Computed values of effective electron mass and effective hole mass for crystals of space group P3m1 that contain selenium

VASP calculations at the r2SCAN+rVV10 level were carried out for 8 crystals of space group P3m1 that contain selenium, and the resulting effective electron mass and effective hole mass are tabulated below. The crystal structures were relaxed beforehand with rev-vdW-DF2. The column of mean atomic masses is taken from the formulas and does not stem from the calculations.

<table>
<tr><th>crystal</th><th>electron mass (mₑ)</th><th>hole mass (mₑ)</th><th>mean atomic mass (u)</th></tr>
<tr><td>GeSn3Se5S3</td><td>0.492</td><td>0.719</td><td>76.65</td></tr>
<tr><td>W3MoSe7S</td><td>0.512</td><td>0.950</td><td>102.69</td></tr>
<tr><td>WMo3Te5Se3</td><td>0.658</td><td>0.999</td><td>112.22</td></tr>
<tr><td>GaInSe2</td><td>0.111</td><td>0.232</td><td>85.62</td></tr>
<tr><td>ZrSn3Se5S3</td><td>0.452</td><td>0.848</td><td>78.20</td></tr>
<tr><td>HfSnSeS3</td><td>0.445</td><td>0.341</td><td>78.73</td></tr>
<tr><td>ZnPbSeS</td><td>0.315</td><td>0.274</td><td>95.90</td></tr>
<tr><td>W2Mo2TeSe7</td><td>0.786</td><td>1.426</td><td>103.33</td></tr>
</table>

Where the effective electron mass is larger, the effective hole mass is, as a rule, larger too. An exception is formed by GeSn3Se5S3 and ZrSn3Se5S3: the effective electron mass of GeSn3Se5S3 (0.492 mₑ) is larger than that of ZrSn3Se5S3 (0.452 mₑ), yet its effective hole mass (0.719 mₑ) is smaller than that of ZrSn3Se5S3 (0.848 mₑ). The effective electron mass of ZrSn3Se5S3 (0.452 mₑ) is nearly the same as that of HfSnSeS3 (0.445 mₑ), but the effective hole mass differs clearly: 0.848 mₑ against 0.341 mₑ.